Calculated elastic constant C33, longitudinal speed of sound and elastic constant C13 of crystals of three elements

This table covers 14 crystals of three elements. Their elastic constant C33, longitudinal speed of sound and elastic constant C13 were obtained from calculations with RPBE in SIESTA.

```
crystal,structure,C33 (GPa),longitudinal speed of sound (km/s),C13 (GPa)
TaNbC2,P4/mmm,631,7.23,147
HfNbC2,P4/mmm,558,7.14,117
Sc3AlO6,R3,247,8.60,96
ScAlO3,R3c,242,8.77,82
Al3SbAs2,P3m1,118,5.32,27
SiGe2Sn,P-4m2,91,4.75,32
Al2SbAs,P-4m2,86,5.09,38
CdPb2S3,P-3m1,84,3.59,40
Mg2TeS,R3m,66,4.43,23
Cd2TeS,R3m,64,3.31,24
Mg2SeS,P-4m2,62,5.38,39
CdPb2Te3,P-3m1,55,2.93,28
BaAuBi,P6_3/mmc,47,2.74,15
BaAgBi,P6_3/mmc,43,2.95,15
```

Among the crystals listed, ScAlO3 has the highest longitudinal speed of sound, at 8.77 km/s, and BaAuBi the lowest longitudinal speed of sound, at 2.74 km/s. Crystals with a higher longitudinal speed of sound generally have a higher elastic constant C33 as well. One departure from the trend concerns Mg2SeS and SiGe2Sn. The longitudinal speed of sound is 5.38 km/s for Mg2SeS and 4.75 km/s for SiGe2Sn, while the elastic constant C33 is 62 GPa and 91 GPa respectively, so the elastic constant C33 of Mg2SeS is lower. The mean longitudinal speed of sound is 6.95 km/s for the 4 crystals that contain aluminium and 4.45 km/s for all other crystals in the table.